# Table of outward shift of the neighbours and defect formation energy for nitrogen vacancies

Here I collect 10 nitrogen vacancies and give their outward shift of the neighbours and defect formation energy, each calculated with PET-OMAD-S using UPET.

| crystal | crystal structure | defect | mean outward shift of neighbours (Å) | defect formation energy (eV) |
|---|---|---|---|---|
| Sc5InN6 | C2/m | N vacancy (next to 2 In and 4 Sc), cell of 35 atoms | 0.03 | 2.528 |
| Lu3In2N5 | C2/m | N vacancy (site 1 of 3), cell of 29 atoms | −0.01 | 1.633 |
| TiMoN2 | Pmm2 | N vacancy (next to 4 Mo and 2 Ti), cell of 31 atoms | 0.01 | 3.046 |
| Zr2Hf4C3N3 | Cm | N vacancy (site 3 of 3), cell of 23 atoms | 0.04 | 3.782 |
| Sc2GaN3 | Immm | N vacancy (site 2 of 2), cell of 29 atoms | 0.01 | 2.909 |
| TiTa2Nb2N5 | I4/mmm | N vacancy (next to 1 Nb, 4 Ta and 1 Ti), cell of 49 atoms | −0.11 | 0.951 |
| AlGaAsN | R3m | N vacancy, cell of 27 atoms | −0.19 | 1.387 |
| HfTi2N3 | P-3m1 | N vacancy (next to 6 Ti), cell of 23 atoms | 0.08 | 2.857 |
| AlInSbN | P3m1 | N vacancy, cell of 35 atoms | −0.77 | 0.693 |
| HfTiCN | R3m | N vacancy, cell of 27 atoms | 0.07 | 3.491 |

- The highest defect formation energy in the table belongs to the N vacancy in Zr2Hf4C3N3, at 3.782 eV, and the lowest to the N vacancy in AlInSbN, at 0.693 eV.
- Crystals with a larger outward shift of the neighbours mostly have a higher defect formation energy as well.
- Compare the N vacancy in HfTi2N3 with the N vacancy in TiMoN2. Although the N vacancy in HfTi2N3 has the larger outward shift of the neighbours, 0.08 Å against 0.01 Å, its defect formation energy of 2.857 eV is lower than that of the N vacancy in TiMoN2, 3.046 eV.
- If I take the 3 crystals that contain hafnium, their defect formation energies average 3.377 eV. For the rest of the table the average is 1.878 eV.

The defect energies assume that atoms are exchanged with the pure elements, and the defects carry no charge.